# Electron affinity, mean nearest-neighbour distance, ionisation energy and minimum direct gap for a set of films that contain tellurium

Below are 12 films that contain tellurium with their electron affinity, mean nearest-neighbour distance, ionisation energy and minimum direct gap. The values come from calculations with r2SCAN, run in the unnamed code.

```
crystal            crystal structure    film  electron affinity (eV)  mean nearest-neighbour distance (Å)  ionisation energy (eV)  minimum direct gap (eV)
ZnBe3Te2S2(11-20)                R3m   3.8 Å                   2.637                                 2.17                    6.24                    3.676
GaBiTeO6(11-20)                 P312  10.4 Å                   4.736                                 1.94                    7.31                    2.693
MgHgTe2(110)                   I-42d   6.8 Å                   3.665                                 2.76                    5.53                    1.868
SnPbTeS(11-20)                   R3m   4.4 Å                   3.348                                 2.72                    4.82                    1.628
Hg5Te2S3(11-20)                  R3m   8.8 Å                   4.313                                 2.54                    5.45                    1.139
ZnTe(11-20)                   P6_422   9.2 Å                   4.089                                 2.62                    4.95                    0.909
Al2CuAgTe4(100)                I-42m   6.1 Å                   4.391                                 2.53                    5.26                    0.899
SnPb4Te2S3(010)                 I4mm   6.2 Å                   3.041                                 2.78                    3.86                    0.816
Pb2TeSe(001)                    C2/m  21.8 Å                   3.446                                 3.05                    4.22                    0.777
In2GeTe(110)                   I-42d   6.8 Å                   4.236                                 2.71                    4.85                    0.773
GeSn4Te5(100)                     I4   4.9 Å                   3.907                                 2.82                    4.48                    0.574
Cu2SnTe3(100)                   Imm2   4.3 Å                   4.205                                 2.55                    4.66                    0.459
```

The largest value of the minimum direct gap is 3.676 eV, for ZnBe3Te2S2(11-20). The smallest is 0.459 eV, for Cu2SnTe3(100). The minimum direct gap and the ionisation energy tend to rise together. A larger minimum direct gap mostly goes with a higher ionisation energy. The tendency does not hold for SnPbTeS(11-20) and Al2CuAgTe4(100). The minimum direct gap of SnPbTeS(11-20) is larger (1.628 eV, against 0.899 eV for Al2CuAgTe4(100)). Its ionisation energy is lower (4.82 eV, against 5.26 eV).